# Calculated degree of spin polarisation near the Fermi level and density of states near the Fermi level of crystals that contain tin

For 14 crystals that contain tin, degree of spin polarisation near the Fermi level and density of states near the Fermi level were computed. The method was PBE, and the program was GPAW. The table shows the results.

| crystal | structure | degree of spin polarisation (%) | DOS within 0.2 eV of the Fermi level (states/eV per atom) |
|---|---|---|---|
| CrCu2SnS4 | I-42m | 73.0 | 0.38 |
| Fe3Sn | Cu3Au type | 19.1 | 0.78 |
| FeCu2SnSe4 | I-42m | 46.3 | 0.40 |
| Co3Ag3Sn2 | Pmm2 | 65.4 | 1.02 |
| Mn3SnC | Pm-3m | 37.0 | 0.78 |
| TiZnSn | P6_3/mmc | 32.4 | 0.79 |
| VSn2 | P6_422 | 24.5 | 0.67 |
| CaRu2SnO6 | R32 | 39.5 | 0.60 |
| Sr2RuSnO6 | Fm-3m | 93.8 | 0.44 |
| MnGeSn | P4/nmm | 35.6 | 0.73 |
| Co3Cu3Sn2 | R3m | 60.4 | 1.05 |
| CoSnN2 | P3m1 | 14.8 | 0.44 |
| MgFeSn2H6 | Amm2 | 32.5 | 0.25 |
| ZnFe6Sn | P2/m | 33.3 | 0.71 |

The density of states near the Fermi level is highest for Co3Cu3Sn2 (1.05 states/eV per atom) and lowest for MgFeSn2H6 (0.25 states/eV per atom). No clear link between the degree of spin polarisation near the Fermi level and the density of states near the Fermi level appears here. The crystals that contain cobalt number 3. Their density of states near the Fermi level is 0.84 states/eV per atom on average, against 0.59 states/eV per atom for the others.